Crystals that contain tin: shear modulus, formation energy and transverse speed of sound

MACE-MPA-0 calculations in MACE give the shear modulus, formation energy and transverse speed of sound of the 11 crystals that contain tin listed here.

<table>
<tr><th>crystal</th><th>structure</th><th>shear modulus (GPa)</th><th>formation energy (eV/atom)</th><th>transverse speed of sound (km/s)</th></tr>
<tr><td>ZnCdSn2As4</td><td>I-4</td><td>19.0</td><td>-0.16</td><td>1.88</td></tr>
<tr><td>Ge3Sn9O16</td><td>C222</td><td>20.5</td><td>-1.59</td><td>1.88</td></tr>
<tr><td>Si6SnPb</td><td>P-42m</td><td>26.6</td><td>0.21</td><td>2.52</td></tr>
<tr><td>Si4GeSnC2</td><td>I-4</td><td>26.9</td><td>0.28</td><td>2.53</td></tr>
<tr><td>MgCdSn2O6</td><td>Cm</td><td>27.0</td><td>-1.84</td><td>2.16</td></tr>
<tr><td>Cu2PdSn</td><td>P2_1/m</td><td>30.6</td><td>-0.20</td><td>1.78</td></tr>
<tr><td>Mn3Fe3GeSn</td><td>P-6m2</td><td>48.9</td><td>0.04</td><td>2.42</td></tr>
<tr><td>HfSnO3</td><td>R3m</td><td>54.2</td><td>-2.70</td><td>2.65</td></tr>
<tr><td>Hf2SnPbO6</td><td>P4/mmm</td><td>77.3</td><td>-2.65</td><td>2.92</td></tr>
<tr><td>ZrHfGeSnO8</td><td>Pmmm</td><td>89.0</td><td>-2.64</td><td>3.64</td></tr>
<tr><td>ZrSi2SnO8</td><td>Pm</td><td>112.1</td><td>-2.56</td><td>4.62</td></tr>
</table>

The transverse speed of sound ranges from 1.78 km/s for Cu2PdSn to 4.62 km/s for ZrSi2SnO8. Shear modulus and transverse speed of sound tend to rise together, with a higher shear modulus mostly paired with a higher transverse speed of sound. Cu2PdSn and Si6SnPb run against this: Cu2PdSn has the higher shear modulus (30.6 GPa against 26.6 GPa), yet its transverse speed of sound is lower (1.78 km/s against 2.52 km/s). Averaged over the 3 crystals that contain silicon, the transverse speed of sound is 3.22 km/s, against 2.42 km/s for the others.

Not all of these crystals need be makeable, and calculations of this kind cannot tell. Some exist only on paper.